This table contains 10 point defects in crystals that contain arsenic with their defect formation energy and outward shift of the neighbours, calculated with PET-OMat-S in UPET 0.3.1.

| crystal | crystal structure | defect | defect formation energy (eV) | mean outward shift of neighbours (Å) |
|---|---|---|---|---|
| Al4As3P | P-43m | Al-on-P antisite, cell of 64 atoms | 3.81 | 0.18 |
| Al3SbAs2 | I-4m2 | As vacancy, cell of 29 atoms | 3.76 | -0.17 |
| GaAlAs2 | P3m1 | As vacancy (site 1 of 6), cell of 47 atoms | 3.51 | -0.17 |
| AlIn2SbAs2 | Imm2 | Al vacancy, cell of 29 atoms | 2.49 | -0.28 |
| As2Te3 | – | Te-on-As antisite, sheet, cell of 30 atoms | 0.54 | 0.22 |
| BaCuRuAs2 | I-4m2 | Ru vacancy, cell of 24 atoms | 0.44 | 0.03 |
| GaAl3As4 | R3m | Ga-on-Al antisite (site 1 of 3), −2% biaxial strain in the (0001) plane, cell of 32 atoms | 0.31 | 0.01 |
| Ga2In4SbAs5 | P3m1 | Sb-on-As antisite (site 1 of 5), cell of 36 atoms | 0.13 | 0.13 |
| AlIn4As5 | Imm2 | Al-on-In antisite (site 1 of 2), cell of 30 atoms | -0.43 | -0.15 |
| Al6SbAs4P | P3m1 | P-on-Sb antisite, cell of 48 atoms | -1.19 | -0.20 |

The largest value of defect formation energy belongs to the Al-on-P antisite in Al4As3P (3.81 eV), the smallest to the P-on-Sb antisite in Al6SbAs4P (-1.19 eV). Outward shift of the neighbours and defect formation energy show no clear relation in this table. Each defect is neutral, and its energy is computed for atoms exchanged with the pure elements.